## The density and volume per atom of crystals of space group P3m1 that contain hydrogen

We calculate the density and volume per atom of 14 crystals of space group P3m1 that contain hydrogen with PET-MAD-S 1.6 in UPET, and the following table reports the results.

```
crystal    density (g/cm³)  volume per atom (Å³)
BaGaGeH              5.480                 21.26
SrGaGeH              4.997                 19.19
BaAlGeH              4.591                 21.52
LiCuHBr              4.185                 15.02
SrGaSiH              4.143                 18.68
SrAlGeH              4.028                 19.40
ZnAg2SnH8            3.907                 14.45
BaAlSiH              3.796                 21.15
ZnAg2GeH8            3.671                 13.64
CaGaSiH              3.389                 17.01
ZnAg2SiH8            3.213                 13.66
CuAgB2H8             2.963                  9.39
CaAlSiH              2.297                 17.37
KAgB2H8              1.839                 13.29
```

A higher density tends to go with a larger volume per atom in this table. Compare LiCuHBr with BaAlSiH. The density of LiCuHBr is higher (4.185 g/cm³ against 3.796 g/cm³), while its volume per atom is smaller (15.02 Å³ against 21.15 Å³).

To obtain the density, one divides the mean atomic mass by the volume per atom. If the mass is in u and the volume in Å³, the factor 1.6605 turns the result into g/cm³. In the series ZnAg2SiH8 13.66 Å³, ZnAg2GeH8 13.64 Å³, ZnAg2SnH8 14.45 Å³, one element descends its group, and the volume per atom rises at some steps and falls at others.